**Crystals of two elements and their calculated density of states near the Fermi level, mean nearest-neighbour distance and elastic constant C11**

Here we collect 11 crystals of two elements together with their density of states near the Fermi level, mean nearest-neighbour distance and elastic constant C11. Every value was calculated with PBE, using VASP.

| crystal | structure | DOS within 0.2 eV of the Fermi level (states/eV per atom) | mean nearest-neighbour distance (Å) | C11 (GPa) |
|---|---|---|---|---|
| InPb | CsCl type | 0.52 | 3.3863 | 36 |
| ScGa | CsCl type | 0.47 | 2.9087 | 89 |
| RhGe | CsCl type | 1.18 | 2.6663 | 149 |
| Pt4Ru | I4/mmm | 1.25 | 2.7341 | 434 |
| WS3 | ReO3 type | 0.65 | 2.3413 | 217 |
| YTe | rock salt | 0.59 | 3.0839 | 155 |
| Be5Au | F-43m | 0.16 | 2.2814 | 313 |
| LuAl2 | cubic Laves | 0.59 | 2.9009 | 180 |
| NbW | CsCl type | 0.62 | 2.8047 | 375 |
| LaHg | CsCl type | 1.44 | 3.3897 | 62 |
| Fe2Ni | I4/mmm | 0.80 | 2.4873 | 315 |

The elastic constant C11 is highest for Pt4Ru, at 434 GPa, and lowest for InPb, at 36 GPa. As a rule of thumb, a larger mean nearest-neighbour distance goes with a lower elastic constant C11 in this table, with some exceptions. One exception: Pt4Ru has a larger mean nearest-neighbour distance than WS3 (2.7341 Å against 2.3413 Å), while its elastic constant C11 is higher (434 GPa against 217 GPa).